## Calculated mean nearest-neighbour distance and surface energy of films that contain nitrogen

This table holds calculated values of the mean nearest-neighbour distance and surface energy for 12 films that contain nitrogen, obtained with MACE-MPA-0 in MACE.

| crystal | crystal structure | film | mean nearest-neighbour distance (Å) | surface energy (J/m²) |
|---|---|---|---|---|
| NbVN2(11-20) | P3m1 | 7.7 Å | 1.89 | 1.26 |
| GaN(110) | zinc blende | 6.4 Å | 1.90 | 1.52 |
| Ga3InN4(010) | Cm | 5.0 Å | 1.92 | 1.44 |
| HfTi2N3(10-10) | P-3m1 | 5.3 Å | 1.97 | 2.60 |
| AlN(001) | rock salt | 6.1 Å | 2.00 | 1.24 |
| TaN(10-10) | P-62m | 15.1 Å | 2.02 | 2.67 |
| YSc4N5(100) | C2/m | 4.6 Å | 2.04 | 2.58 |
| Ti3NbCN3(11-20) | R3m | 4.5 Å | 2.06 | 2.77 |
| Ta3CN2(010) | Amm2 | 18.3 Å | 2.07 | 2.34 |
| ZrTi2N3(001) | Immm | 9.3 Å | 2.11 | 2.69 |
| Y2ScInN4(010) | Cm | 5.1 Å | 2.21 | 2.03 |
| YScN2(110) | P4/mmm | 11.8 Å | 2.28 | 1.04 |

Across the table, the surface energy gives no clear indication of the mean nearest-neighbour distance. The mean nearest-neighbour distance ranges from 1.89 Å for NbVN2(11-20) to 2.28 Å for YScN2(110).